Calculated values of formation energy and volume per atom are tabulated for 10 crystals that contain niobium. The method is MACE-MPA-0 and the program MACE 0.3.16. The mean atomic mass column is obtained from the formula, not from the calculations.

| crystal | structure | mean atomic mass (u) | formation energy (eV/atom) | volume per atom (Å³) |
|---|---|---|---|---|
| ZrNb5N6 | P-6m2 | 53.3 | -1.21 | 11.0 |
| ScNbSiGeO8 | I-4m2 | 30.5 | -2.69 | 11.3 |
| TaNbCo4 | P-6m2 | 84.9 | -0.19 | 12.8 |
| LaLuTaNbO8 | P2 | 59.6 | -3.34 | 13.2 |
| NbPbNO2 | P4/mmm | 69.2 | -1.47 | 13.9 |
| NbVSi2 | Pmmm | 50.0 | -0.29 | 14.5 |
| NbRe2 | CdI2 type | 155.1 | 0.14 | 16.6 |
| TaNb2AlW4 | P4/mmm | 141.1 | 0.02 | 16.7 |
| ScNbCo2Sb2 | R3m | 83.2 | -0.56 | 18.1 |
| TaNbSe5 | Pm | 95.5 | -0.44 | 28.3 |

There is a general tendency for the mean atomic mass to increase with the formation energy. The tendency does not hold for NbVSi2 and NbPbNO2. Although NbVSi2 has the higher formation energy of the two (-0.29 eV/atom, -1.47 eV/atom), its mean atomic mass of 50.0 u is lower than the 69.2 u of NbPbNO2. The formation energy ranges from -3.34 eV/atom for LaLuTaNbO8 to 0.14 eV/atom for NbRe2. For the 3 crystals that contain oxygen, the mean formation energy is -2.50 eV/atom. The remaining crystals give -0.36 eV/atom.